## Calculated maximum shift of a host atom, outward shift of the neighbours and maximum gap near the Fermi level of point defects in crystals that contain bismuth

This section treats 9 point defects in crystals that contain bismuth. The table gives their maximum shift of a host atom, outward shift of the neighbours and maximum gap near the Fermi level, each computed with r2SCAN+D3(BJ) in VASP 6.6.1.

| crystal | crystal structure | defect | max. shift of a host atom (Å) | mean outward shift of neighbours (Å) | max. gap near the Fermi level (eV) |
|---|---|---|---|---|---|
| BiSb3Te6 | R3m | Sb vacancy (site 2 of 3), cell of 29 atoms | 0.12 | −0.01 | 0.409 |
| BiClO | P4/nmm | O vacancy, cell of 23 atoms | 0.29 | −0.03 | 2.078 |
| BiSb3Se6 | R3m | Sb vacancy (site 2 of 3), cell of 29 atoms | 0.33 | 0.04 | 0.380 |
| BiSb3Te3Se3 | R3m | Te vacancy (site 3 of 3), cell of 29 atoms | 0.37 | −0.12 | 0.230 |
| Bi3SbTe4S2 | R3m | Te vacancy (next to 6 Bi), cell of 29 atoms | 0.38 | −0.10 | 0.466 |
| BiSCl | Pnma | Cl-on-S antisite, cell of 24 atoms | 0.38 | 0.17 | 2.099 |
| BiSb5Te5S4 | Cm | Sb vacancy (site 4 of 5), cell of 29 atoms | 0.67 | 0.09 | 0.359 |
| Bi2Sb2Te3S3 | R3m | Bi vacancy (next to 6 S), cell of 29 atoms | 0.98 | 0.28 | 0.248 |
| Bi2SeO5 | Aem2 | Se vacancy, cell of 31 atoms | 1.17 | 0.52 | 1.645 |

Among these crystals, the Cl-on-S antisite in BiSCl has the largest maximum gap near the Fermi level, 2.099 eV, and the Te vacancy in BiSb3Te3Se3 the smallest, 0.230 eV. In this table the outward shift of the neighbours and the maximum gap near the Fermi level show no clear relation. The mean maximum gap near the Fermi level is 0.349 eV among the 6 crystals that contain antimony and 1.941 eV among the others.